### Elastic constant C11, lattice parameter a and maximum zone-centre phonon frequency without LO shift of crystals of space group I4/mmm that contain germanium

Here you will find calculated values of the elastic constant C11, lattice parameter a and maximum zone-centre phonon frequency without LO shift for 11 crystals of space group I4/mmm that contain germanium. The calculations were done with MACE-MPA-0 in MACE 0.3.16. The mean atomic mass in the table is not a result of the calculations. It follows directly from the chemical formula.

| crystal | mean atomic mass (u) | C11 (GPa) | a (Å) | max. phonon at Γ, no LO shift (cm⁻¹) |
|---|---|---|---|---|
| SrGe4 | 75.63 | 81.3 | 4.9788 | 167.80 |
| HoOs2Ge2 | 138.13 | 217.6 | 4.2245 | 258.11 |
| Ge3Te2S | 84.19 | 93.7 | 4.1269 | 159.48 |
| Ir2Si2Ge | 102.65 | 225.1 | 4.0791 | 468.51 |
| Sc2Ga4FeGe2 | 63.32 | 149.0 | 4.0778 | 274.22 |
| Sc2Al4FeGe2 | 44.33 | 180.4 | 4.0194 | 363.87 |
| ZrTiGe | 70.57 | 148.1 | 3.9049 | 234.83 |
| Co2Si2Ge | 49.33 | 158.8 | 3.8464 | 406.42 |
| TiTaGe | 100.48 | 170.0 | 3.8306 | 246.60 |
| TiVGe | 57.15 | 212.2 | 3.5958 | 273.86 |
| Ru2Ge3 | 84.01 | 132.6 | 3.2228 | 219.19 |

Looking at the maximum zone-centre phonon frequency without LO shift and the elastic constant C11 side by side, the two tend to rise together. Not every pair follows the trend. Co2Si2Ge, whose maximum zone-centre phonon frequency without LO shift is higher than that of HoOs2Ge2 (406.42 cm⁻¹ versus 258.11 cm⁻¹), has an elastic constant C11 of 158.8 GPa, which is lower than the 217.6 GPa found for HoOs2Ge2.